**Calculated mean nearest-neighbour distance, density of states near the Fermi level, work function and surface energy for films with (010) faces**

For 9 films with (010) faces, the mean nearest-neighbour distance, density of states near the Fermi level, work function and surface energy given here were computed with PBE, using VASP 6.6.1.

```
crystal,crystal structure,film,mean nearest-neighbour distance (Å),DOS within 0.2 eV of the Fermi level (states/eV per atom),work function (eV),surface energy (J/m²)
PdPtSi2(010),Pmc2_1,12.1 Å,2.4169,0.5,4.8,1.87
Ni2Ge(010),Pnma,5.8 Å,2.3894,0.7,4.7,1.52
NiCu2Pt(010),C2/m,4.0 Å,2.5001,1.5,4.7,1.92
TaMo(010),Cmmm,11.7 Å,2.7475,0.8,4.6,2.53
Al2NiAg(010),C2/m,4.3 Å,2.5490,0.8,4.4,1.32
BaSb2(010),C2/m,5.1 Å,3.0604,0.7,3.8,0.25
LaSi(010),Pnma,10.0 Å,2.7831,0.8,3.0,0.86
HfTiVN3(010),Imm2,8.7 Å,2.0915,0.6,2.9,1.26
BaSrMg2(010),Cm,6.1 Å,3.3058,1.4,2.7,0.46
```

As a rule, though with exceptions, a crystal whose surface energy is higher also has a larger work function. Not every pair follows it, however. For TaMo(010) the surface energy is 2.53 J/m² and for PdPtSi2(010) it is 1.87 J/m², so TaMo(010) has the higher surface energy, but its work function of 4.6 eV is smaller than the 4.8 eV found for PdPtSi2(010). No crystal here exceeds TaMo(010) in surface energy, and none falls below BaSb2(010), whose value of 0.25 J/m² compares with 2.53 J/m² for TaMo(010).